The elastic constant C12, Poisson's ratio, density and elastic constant C33 shown here for 8 crystals that contain vanadium are calculated values. MACE 0.3.16 was used, with MACE-MPA-0 as the method.

```
crystal    structure  C12 (GPa)  Poisson's ratio  density (g/cm³)  C33 (GPa)
ZrVSiN           R3m      88.61             0.36              5.6      149.9
HfTi2V2N5        R3m     146.48             0.29              7.6      375.4
V2MnCo        P4/mmm     169.29             0.35              7.5      240.4
TaVW2         P4/mmm     255.43             0.36             15.6      444.2
VGaC2            R3m     126.14             0.34              5.0      279.0
Li2VSe2        P-4m2      17.30             0.30              3.5       45.0
V13Co3        P4/mmm     158.94             0.36              6.8      282.0
HfVNi6         P-6m2     140.12             0.31             10.0      326.4
```

The density of TaVW2, 15.6 g/cm³, is the highest value in the table. At the other end, 3.5 g/cm³ is obtained for Li2VSe2. In general, the elastic constant C33 is higher where the density is higher. An exception is found for ZrVSiN and VGaC2: the density of ZrVSiN is higher (5.6 g/cm³ against 5.0 g/cm³), yet its elastic constant C33 is lower (149.9 GPa against 279.0 GPa).